# Change in volume per atom, gap between filled and empty levels and distance to the site's neighbours for a set of point defects in crystals that contain oxygen

The table below lists the change in volume per atom, gap between filled and empty levels and distance to the site's neighbours of 8 point defects in crystals that contain oxygen, as calculated with PBE in Quantum ESPRESSO 7.5.

```json
[
  {"crystal": "MgCdC2O6", "crystal structure": "R-3", "defect": "Ca-doped, cell of 40 atoms", "change in volume (%)": 3.722, "gap between filled and empty levels (eV)": 3.40, "mean distance to neighbours (Å)": 2.3074},
  {"crystal": "HfGeO4", "crystal structure": "I4_1/a", "defect": "Sb-doped, cell of 24 atoms", "change in volume (%)": 1.966, "gap between filled and empty levels (eV)": 0.00, "mean distance to neighbours (Å)": 2.2778},
  {"crystal": "BaSrTi2O6", "crystal structure": "I4mm", "defect": "4.17% As", "change in volume (%)": 12.998, "gap between filled and empty levels (eV)": 0.60, "mean distance to neighbours (Å)": 2.4752},
  {"crystal": "Si3GeO8", "crystal structure": "Cmmm", "defect": "Ag-doped, cell of 24 atoms", "change in volume (%)": 7.001, "gap between filled and empty levels (eV)": 0.00, "mean distance to neighbours (Å)": 2.0118},
  {"crystal": "MgZn3O4", "crystal structure": "P-43m", "defect": "8.33% Cu", "change in volume (%)": -0.300, "gap between filled and empty levels (eV)": 0.12, "mean distance to neighbours (Å)": 2.0079},
  {"crystal": "Mn3O4", "crystal structure": "I4_1/amd", "defect": "16.7% Zn", "change in volume (%)": -1.787, "gap between filled and empty levels (eV)": 0.20, "mean distance to neighbours (Å)": 2.0090},
  {"crystal": "ScAlO3", "crystal structure": "Pnma", "defect": "8.33% As", "change in volume (%)": 24.908, "gap between filled and empty levels (eV)": 0.00, "mean distance to neighbours (Å)": 2.6897},
  {"crystal": "Ca2WMoO8", "crystal structure": "C2", "defect": "12.5% N", "change in volume (%)": 2.730, "gap between filled and empty levels (eV)": 0.66, "mean distance to neighbours (Å)": 1.8462}
]
```

For Ca-doped MgCdC2O6 and Sb-doped HfGeO4 the distance to the site's neighbours is nearly identical (2.3074 Å and 2.2778 Å), while the gap between filled and empty levels differs noticeably (3.40 eV and 0.00 eV). The values of the distance to the site's neighbours and of the gap between filled and empty levels appear largely unrelated in the present selection.